## Films with (001) faces compared by ionisation energy, surface energy and mean nearest-neighbour distance

Below are ionisation energy, surface energy and mean nearest-neighbour distance of 12 films with (001) faces. None of the values is measured. They were computed in VASP with PBEsol.

```json
[
  {"crystal": "KCl(001)", "crystal structure": "rock salt", "film": "9.3 Å", "ionisation energy (eV)": 6.2, "surface energy (J/m²)": 0.1, "mean nearest-neighbour distance (Å)": 3.11},
  {"crystal": "PdPtSe4(001)", "crystal structure": "P2_1/c", "film": "5.9 Å", "ionisation energy (eV)": 5.2, "surface energy (J/m²)": 0.4, "mean nearest-neighbour distance (Å)": 2.38},
  {"crystal": "MgF2(001)", "crystal structure": "Pa-3", "film": "4.9 Å", "ionisation energy (eV)": 8.3, "surface energy (J/m²)": 0.8, "mean nearest-neighbour distance (Å)": 1.92},
  {"crystal": "In2O3(001)", "crystal structure": "C2/c", "film": "5.3 Å", "ionisation energy (eV)": 6.8, "surface energy (J/m²)": 0.7, "mean nearest-neighbour distance (Å)": 2.03},
  {"crystal": "Mg4ZnO5(001)", "crystal structure": "Immm", "film": "7.5 Å", "ionisation energy (eV)": 4.6, "surface energy (J/m²)": 2.4, "mean nearest-neighbour distance (Å)": 2.03},
  {"crystal": "MgTa2O6(001)", "crystal structure": "P4_2/mnm", "film": "4.6 Å", "ionisation energy (eV)": 7.4, "surface energy (J/m²)": 2.8, "mean nearest-neighbour distance (Å)": 1.87},
  {"crystal": "PtI2(001)", "crystal structure": "P2_1/c", "film": "13.4 Å", "ionisation energy (eV)": 5.8, "surface energy (J/m²)": 0.5, "mean nearest-neighbour distance (Å)": 2.60},
  {"crystal": "PbSe(001)", "crystal structure": "rock salt", "film": "12.2 Å", "ionisation energy (eV)": 4.5, "surface energy (J/m²)": 0.2, "mean nearest-neighbour distance (Å)": 2.87},
  {"crystal": "NaMgAs(001)", "crystal structure": "P4/nmm", "film": "14.2 Å", "ionisation energy (eV)": 3.0, "surface energy (J/m²)": 0.3, "mean nearest-neighbour distance (Å)": 2.82},
  {"crystal": "ZnS(001)", "crystal structure": "P4_2/mnm", "film": "11.4 Å", "ionisation energy (eV)": 6.1, "surface energy (J/m²)": 0.5, "mean nearest-neighbour distance (Å)": 2.26},
  {"crystal": "SiGeO4(001)", "crystal structure": "P2_1/c", "film": "7.0 Å", "ionisation energy (eV)": 7.2, "surface energy (J/m²)": 1.8, "mean nearest-neighbour distance (Å)": 1.70},
  {"crystal": "Al4SiO8(001)", "crystal structure": "C2/m", "film": "7.4 Å", "ionisation energy (eV)": 6.6, "surface energy (J/m²)": 1.7, "mean nearest-neighbour distance (Å)": 1.78}
]
```

At the top of the ionisation energy range is MgF2(001), with 8.3 eV. At the bottom is NaMgAs(001), with 3.0 eV. The trend is negative. A larger mean nearest-neighbour distance usually comes with a lower ionisation energy. KCl(001) and Mg4ZnO5(001) form an exception. KCl(001) has a larger mean nearest-neighbour distance (3.11 Å against 2.03 Å). Its ionisation energy is higher all the same (6.2 eV against 4.6 eV).